**Results for crystals that contain magnesium: minimum direct gap and volume per atom**

We computed the minimum direct gap and volume per atom of 11 crystals that contain magnesium at the PBE+D3 level in CP2K, and the table gathers the values. We include the mean atomic mass for reference. It is obtained from the formula, not computed.

| crystal | minimum direct gap (eV) | volume per atom (Å³) | mean atomic mass (u) |
|---|---|---|---|
| Li2Mg2Pb2O5 (P-3m1) | 0.610 | 12.20 | 51 |
| Mg3P2 (Pn-3m) | 1.208 | 21.72 | 27 |
| MgTe (P6_422) | 1.386 | 30.06 | 76 |
| MgTe (zinc blende) | 1.961 | 33.67 | 76 |
| MgGeN2 (Pna2_1) | 2.635 | 12.12 | 31 |
| MgZnO2 (R-3m) | 2.636 | 9.82 | 30 |
| MgO (wurtzite) | 3.119 | 12.33 | 20 |
| MgB2C2 (P-3m1) | 3.430 | 7.38 | 14 |
| MgCdC2O6 (R-3) | 4.351 | 10.77 | 26 |
| CaMgC2O6 (R-3) | 5.491 | 11.05 | 18 |
| MgCO3 (R-3c) | 5.544 | 9.73 | 17 |

The minimum direct gap is largest for MgCO3 (5.544 eV) and smallest for Li2Mg2Pb2O5 (0.610 eV). Broadly, where the mean atomic mass is higher, the minimum direct gap is smaller. The trend does not hold for MgTe (zinc blende) and Mg3P2. Although the mean atomic mass of MgTe (zinc blende) is higher (76 u versus 27 u), its minimum direct gap (1.961 eV) is larger than that of Mg3P2 (1.208 eV). Of the crystals listed, 4 contain carbon. Their minimum direct gap averages 4.704 eV, against 1.936 eV for the remaining ones. Not all of these crystals are necessarily accessible in practice, since calculations of this kind cannot show whether they can be made, and some exist only on paper.